# Table of mean nearest-neighbour distance, degree of spin polarisation near the Fermi level and density for crystals of space group Immm

This table gives the mean nearest-neighbour distance, degree of spin polarisation near the Fermi level and density for 11 crystals of space group Immm. The values come from calculations with PBEsol, done in VASP 6.6.1.

```
crystal     mean nearest-neighbour distance (Å)  degree of spin polarisation (%)  density (g/cm³)
Ca2CoO3                                    2.01                            76.18             4.36
Zr2Ti2CrN5                                 2.13                             4.48             6.44
Mn3C4                                      1.73                            11.99             6.67
Fe2MoB4                                    1.93                            62.03             7.34
Fe3Co                                      2.42                             4.71             8.54
Fe3Ni2                                     2.42                            38.24             8.67
Fe4Ni3                                     2.47                            40.15             8.73
Fe2NiCu2                                   2.46                            47.29             8.89
CoCuAg2Sn2                                 2.64                            27.21             9.22
Ni2Au                                      2.52                            74.15            13.79
Ni2Pt                                      2.54                            67.61            14.31
```

Of all crystals in the table, Ni2Pt has the highest density, at 14.31 g/cm³. The lowest density belongs to Ca2CoO3, at 4.36 g/cm³. As a tendency, the mean nearest-neighbour distance is larger in crystals whose density is higher. This does not hold for every pair. The tendency fails for Mn3C4 and Ca2CoO3. Of the two, Mn3C4 has the higher density, with 6.67 g/cm³ against 4.36 g/cm³. But the mean nearest-neighbour distance of Mn3C4 is smaller: 1.73 Å against 2.01 Å. Among the crystals, 5 contain nickel. Their mean density is 10.88 g/cm³, against 7.09 g/cm³ for the rest.